Crystals of space group P2_13: lattice parameter a, transverse speed of sound, density and elastic constant C11

The table gives calculated values of the lattice parameter a, transverse speed of sound, density and elastic constant C11 for 9 crystals of space group P2_13. The calculations were done in MACE with MACE-MPA-0.

| crystal | a (Å) | transverse speed of sound (km/s) | density (g/cm³) | C11 (GPa) |
|---|---|---|---|---|
| ZrSO | 5.726 | 3.243 | 4.9 | 204 |
| SnSO | 5.765 | 1.342 | 5.8 | 124 |
| NiSi | 4.475 | 3.187 | 6.4 | 271 |
| FeSi | 4.413 | 4.425 | 6.5 | 360 |
| ZrTeO | 5.981 | 2.148 | 7.3 | 148 |
| NiSnSe | 6.099 | 2.245 | 7.5 | 141 |
| PdSi | 4.838 | 1.718 | 7.9 | 139 |
| HfSO | 5.682 | 2.707 | 8.2 | 219 |
| IrSi | 4.726 | 2.900 | 13.9 | 429 |

Of the crystals in the table, FeSi has the highest transverse speed of sound, at 4.425 km/s, and SnSO has the lowest transverse speed of sound, at 1.342 km/s. The elastic constant C11 and the transverse speed of sound seem to follow each other: in most cases, a crystal with a higher elastic constant C11 also has a higher transverse speed of sound. IrSi and ZrSO go against this tendency. IrSi has the higher elastic constant C11 of the two (429 GPa against 204 GPa), but its transverse speed of sound (2.900 km/s) is lower than that of ZrSO (3.243 km/s).